The following table holds results for 10 crystals of space group Cm that contain nitrogen, namely their band gap and volume per atom. These were computed with PBEsol in VASP. The calculations describe the crystals as given, but they do not establish that all of them can be made. Some have so far existed only on paper.

| crystal | band gap (eV) | volume per atom (Å³) |
|---|---|---|
| Zr2Hf4C5N | 0.00 | 12.254 |
| TiWCN | 0.00 | 9.899 |
| TiCrCN | 0.00 | 8.972 |
| TiMoCN | 0.00 | 10.599 |
| Mg2ZrGeN4 | 0.17 | 15.220 |
| GaIn2Sb3N6 | 0.73 | 16.951 |
| YSc4In2N7 | 0.78 | 12.043 |
| HfSi2GeSn2N8 | 1.09 | 11.022 |
| TaNb3N4O4 | 1.79 | 13.373 |
| Al2GaB2N5 | 2.90 | 8.636 |

Taken together, the 4 crystals in the table that contain carbon have a mean band gap of 0.00 eV. For the other crystals, the mean is 1.24 eV. In this table, the volume per atom and the band gap show no clear relation to each other.